### Calculated minimum direct gap and ionisation energy for films with (110) faces

We now look at 9 films with (110) faces. Their minimum direct gap and ionisation energy, as given below, come from HSE03 calculations carried out in VASP. The crystal structures used here had been relaxed beforehand with PBE.

```json
[
  {"crystal": "ZnGeP2(110)", "crystal structure": "I-42d", "film": "5.8 Å", "minimum direct gap (eV)": 0.8, "ionisation energy (eV)": 5.762},
  {"crystal": "GaSb(110)", "crystal structure": "zinc blende", "film": "6.6 Å", "minimum direct gap (eV)": 0.9, "ionisation energy (eV)": 4.872},
  {"crystal": "ScInN2(110)", "crystal structure": "P4/mmm", "film": "9.2 Å", "minimum direct gap (eV)": 1.2, "ionisation energy (eV)": 4.193},
  {"crystal": "InCuTe2(110)", "crystal structure": "I-42d", "film": "8.9 Å", "minimum direct gap (eV)": 1.3, "ionisation energy (eV)": 5.183},
  {"crystal": "Li3As(110)", "crystal structure": "Fm-3m", "film": "19.5 Å", "minimum direct gap (eV)": 1.6, "ionisation energy (eV)": 4.245},
  {"crystal": "MgO(110)", "crystal structure": "rock salt", "film": "10.5 Å", "minimum direct gap (eV)": 3.2, "ionisation energy (eV)": 5.579},
  {"crystal": "AlN(110)", "crystal structure": "zinc blende", "film": "6.2 Å", "minimum direct gap (eV)": 3.6, "ionisation energy (eV)": 6.452},
  {"crystal": "RbKIBr(110)", "crystal structure": "P4/mmm", "film": "3.5 Å", "minimum direct gap (eV)": 4.7, "ionisation energy (eV)": 6.198},
  {"crystal": "CsRbClF(110)", "crystal structure": "P4mm", "film": "6.3 Å", "minimum direct gap (eV)": 5.5, "ionisation energy (eV)": 6.613}
]
```

The ionisation energy ranges from 4.193 eV for ScInN2(110) up to 6.613 eV for CsRbClF(110). There is a general tendency for the minimum direct gap to be larger in crystals whose ionisation energy is higher. Not every pair follows this. Although ZnGeP2(110) has a higher ionisation energy than Li3As(110) (5.762 eV against 4.245 eV), its minimum direct gap is smaller (0.8 eV against 1.6 eV).